The Fermi velocity and density of states near the Fermi level shown here for 12 crystals of three elements come from AM05 calculations run in Elk. All geometries were relaxed with PBEsol first, and the values here were calculated on those. Unlike the other columns, the mean atomic mass is simply worked out from each formula.

| crystal | structure | mean atomic mass (u) | mean Fermi velocity (×10⁵ m/s) | DOS within 0.2 eV of the Fermi level (states/eV per atom) |
|---|---|---|---|---|
| TaVC2 | R-3m | 64 | 5.0 | 0.40 |
| Al2CuRh | P4/mmm | 55 | 7.1 | 0.29 |
| CdSnSe2 | P4/mmm | 97 | 7.3 | 0.20 |
| ZrTaC2 | R-3m | 74 | 7.3 | 0.28 |
| TaNbC2 | R-3m | 74 | 7.6 | 0.33 |
| HfTiN2 | P4/mmm | 64 | 7.5 | 0.40 |
| TiNbC2 | P4/mmm | 41 | 6.4 | 0.32 |
| Hf2MnNi | P4/mmm | 118 | 3.5 | 0.74 |
| Ti2PtW | P4/mmm | 119 | 4.0 | 0.61 |
| Ti2ZnPt | P4/mmm | 89 | 2.9 | 0.98 |
| HfGeN2 | P4/mmm | 70 | 7.3 | 0.36 |
| TiNbN2 | P-6m2 | 42 | 2.5 | 0.61 |

The density of states near the Fermi level ranges from 0.20 states/eV per atom for CdSnSe2 up to 0.98 states/eV per atom for Ti2ZnPt. The Fermi velocity and the density of states near the Fermi level mostly move in opposite directions, so a higher Fermi velocity usually means a lower density of states near the Fermi level. HfTiN2 doesn't follow this tendency: its Fermi velocity is higher than that of Al2CuRh (7.5 ×10⁵ m/s against 7.1 ×10⁵ m/s), yet its density of states near the Fermi level is higher (0.40 states/eV per atom against 0.29 states/eV per atom). For the 5 crystals that contain titanium, the mean density of states near the Fermi level comes to 0.58 states/eV per atom. The remaining crystals average 0.37 states/eV per atom.